# Crystals that contain manganese compared by density and maximum atomic spin moment

The table lists density and maximum atomic spin moment for 14 crystals that contain manganese. All values were calculated with PBEsol in VASP.

```
crystal      structure  density (g/cm³)  max. spin moment of an atom (μB)
MnFe3NiPd           Pm              9.3                             2.484
MnInCu2        Heusler              8.7                             3.543
MnCoAs            Pmm2              8.5                             2.699
Mn3CuN           P-4m2              7.6                             2.488
Mn3Al5Cu3Hg       P4mm              7.2                             2.678
Mn2CdCuSb2         R3m              7.1                             3.838
MnHgTe2             Cm              6.7                             4.088
SrMnO2          P4/mmm              5.6                             2.628
Ba3Mn2O8          R-3m              5.5                             1.573
MgMnTeSe            Cm              5.4                             4.169
BaMn2Si2        I4/mmm              5.2                             2.537
TiMnO3            Imma              4.9                             4.367
Li2Mn3GaO8        R-3m              4.7                             2.508
BaMnS3        P6_3/mmc              4.6                             2.673
```

Knowing the density of a crystal here says little about its maximum atomic spin moment. The density spans from 4.6 g/cm³ for BaMnS3 to 9.3 g/cm³ for MnFe3NiPd.

Mn3Al5Cu3Hg and Mn2CdCuSb2 have nearly the same density: 7.2 g/cm³ and 7.1 g/cm³. Their maximum atomic spin moments differ clearly: 2.678 μB and 3.838 μB. The 4 crystals that contain oxygen have a mean density of 5.2 g/cm³. The others average 7.0 g/cm³.